The table lists the maximum zone-centre phonon frequency without LO shift, formation energy and volume per atom of 11 crystals that contain titanium. All values were calculated with PBE in the unnamed code.

\begin{tabular}{lrrrr}
\hline
crystal & structure & max. phonon at Γ, no LO shift (cm⁻¹) & formation energy (eV/atom) & volume per atom (Å³) \\
\hline
TiRu & CsCl type & 218.2 & -0.750 & 14.631 \\
TiZn2Ni2Au & P4mm & 237.8 & -0.293 & 13.881 \\
TiCo2Mo & Heusler & 239.3 & -0.087 & 13.492 \\
TiGe & zinc blende & 242.9 & 0.419 & 24.976 \\
TiAl2 & Cmmm & 347.0 & -0.432 & 15.963 \\
Ti6CN5 & Cmmm & 628.3 & -1.598 & 9.665 \\
Ti3CN2 & P-3m1 & 641.6 & -1.463 & 9.775 \\
CsLuTi2O6 & Amm2 & 699.4 & -2.818 & 13.600 \\
ZrTiPb2O6 & Pmm2 & 729.4 & -2.381 & 14.420 \\
Sr3Ti2SnO9 & P4/mmm & 760.5 & -2.801 & 12.762 \\
SrTi2SnO6 & I-42m & 772.6 & -2.666 & 12.197 \\
\hline
\end{tabular}

The formation energy ranges from -2.818 eV/atom for CsLuTi2O6 to 0.419 eV/atom for TiGe. As a rule, a higher maximum zone-centre phonon frequency without LO shift goes with a lower formation energy in this table. The tendency does not hold for TiGe and TiRu. The maximum zone-centre phonon frequency without LO shift of TiGe is 242.9 cm⁻¹, that of TiRu is 218.2 cm⁻¹. The formation energy of TiGe is 0.419 eV/atom, that of TiRu is -0.750 eV/atom, so it is higher for TiGe. SrTi2SnO6 and CsLuTi2O6 are another exception. SrTi2SnO6 has the higher maximum zone-centre phonon frequency without LO shift, with 772.6 cm⁻¹ against 699.4 cm⁻¹. Yet its formation energy of -2.666 eV/atom is higher than that of CsLuTi2O6, which is -2.818 eV/atom. 4 crystals in the table contain oxygen. Their mean formation energy is -2.667 eV/atom. The mean for the others is -0.601 eV/atom.